### Table of mean nearest-neighbour distance and surface energy for films with (110) faces

This table holds calculated values, not measured ones: the mean nearest-neighbour distance and surface energy of 10 films with (110) faces, obtained with MEAM in LAMMPS.

| crystal | crystal structure | film | mean nearest-neighbour distance (Å) | surface energy (J/m²) |
|---|---|---|---|---|
| Nb(110) | bcc | 9.3 Å | 2.673 | 2.253 |
| Pd(110) | fcc | 7.0 Å | 2.664 | 1.727 |
| FePd3(110) | Pmmm | 4.5 Å | 2.659 | 1.647 |
| FePd(110) | P4/mmm | 5.7 Å | 2.634 | 2.067 |
| AlPt(110) | CsCl type | 6.5 Å | 2.616 | 1.874 |
| CuPt(110) | P4/mmm | 3.9 Å | 2.603 | 1.981 |
| Cu(110) | fcc | 19.3 Å | 2.518 | 1.406 |
| NiCu(110) | P4/nmm | 3.5 Å | 2.448 | 1.601 |
| Co(110) | fcc | 10.0 Å | 2.430 | 2.247 |
| AlN(110) | rock salt | 7.2 Å | 1.990 | 2.717 |

- The mean nearest-neighbour distance ranges from 1.990 Å for AlN(110) to 2.673 Å for Nb(110).
- Knowing the mean nearest-neighbour distance of a crystal in this table tells me little about its surface energy.
- I find almost the same mean nearest-neighbour distance for Nb(110) and FePd3(110), 2.673 Å against 2.659 Å, while the surface energy differs clearly: 2.253 J/m² against 1.647 J/m².